# Density of states near the Fermi level and surface energy across films that contain scandium

I ran LDA calculations in VASP on 8 films that contain scandium, and the table below collects their density of states near the Fermi level and surface energy.

\begin{tabular}{lrrrr}
\hline
crystal & crystal structure & film & DOS within 0.2 eV of the Fermi level (states/eV per atom) & surface energy (J/m²) \\
\hline
YSc2N3(10-10) & P-3m1 & 11.2 Å & 0.295 & 3.34 \\
Sc2VN3(10-10) & P-3m1 & 10.5 Å & 0.395 & 2.86 \\
Sc3CoC4(100) & Immm & 6.8 Å & 0.717 & 2.52 \\
ScCoSi(010) & Pnma & 7.9 Å & 0.867 & 2.40 \\
ScZr2C3(001) & I4/mmm & 20.8 Å & 0.401 & 2.01 \\
Sc2Ni2Sn(100) & P4/mbm & 3.5 Å & 0.629 & 1.73 \\
La3Sc(0001) & P6\_3/mmc & 11.3 Å & 1.762 & 0.97 \\
SrMgScCd(110) & P4mm & 5.2 Å & 0.980 & 0.81 \\
\hline
\end{tabular}

I see a tendency for a higher density of states near the Fermi level to go with a lower surface energy. It is not without exceptions. Sc3CoC4(100) and ScZr2C3(001) do not fit the tendency. With 0.717 states/eV per atom against 0.401 states/eV per atom, Sc3CoC4(100) has the higher density of states near the Fermi level, while its surface energy of 2.52 J/m² is higher than the 2.01 J/m² of ScZr2C3(001). I find another exception in ScCoSi(010) and Sc2Ni2Sn(100): ScCoSi(010) has the higher density of states near the Fermi level of the two (0.867 states/eV per atom versus 0.629 states/eV per atom) and still shows a higher surface energy (2.40 J/m² versus 1.73 J/m²). La3Sc(0001) has the highest density of states near the Fermi level here (1.762 states/eV per atom), while YSc2N3(10-10) has the lowest (0.295 states/eV per atom).